### Electron affinity, surface energy and band gap across films with (110) faces that contain hydrogen

This table covers 11 films with (110) faces that contain hydrogen. It shows electron affinity, surface energy and band gap. These were computed with PBEsol, using GPAW.

| crystal | crystal structure | film | electron affinity (eV) | surface energy (J/m²) | band gap (eV) |
|---|---|---|---|---|---|
| CaHF(110) | half-Heusler | 11.5 Å | 0.9 | 0.599 | 3.9 |
| Rb4HCl3(110) | P4/mmm | 16.2 Å | 0.9 | 0.103 | 3.0 |
| RbH(110) | rock salt | 10.5 Å | 1.0 | 0.278 | 2.1 |
| NaHO(110) | P2_1/m | 9.4 Å | 1.4 | 0.172 | 2.9 |
| Cs2PtH6(110) | Fm-3m | 12.5 Å | 1.5 | 0.168 | 3.7 |
| Ba2PtH6(110) | Cmce | 10.9 Å | 1.8 | 0.557 | 2.0 |
| Na2PtH6(110) | Fm-3m | 5.1 Å | 2.0 | 0.269 | 4.0 |
| K4NiPtH4(110) | P4/mmm | 8.5 Å | 2.2 | 0.239 | 0.2 |
| CaH2(110) | fluorite | 17.1 Å | 2.4 | 0.639 | 0.2 |
| LiAlH4(110) | P-43m | 5.7 Å | 2.6 | 0.123 | 4.4 |
| LiTeH(110) | Pmc2_1 | 11.2 Å | 2.7 | 0.156 | 2.2 |

Band gap does not tell us much about electron affinity here. There is no clear pattern.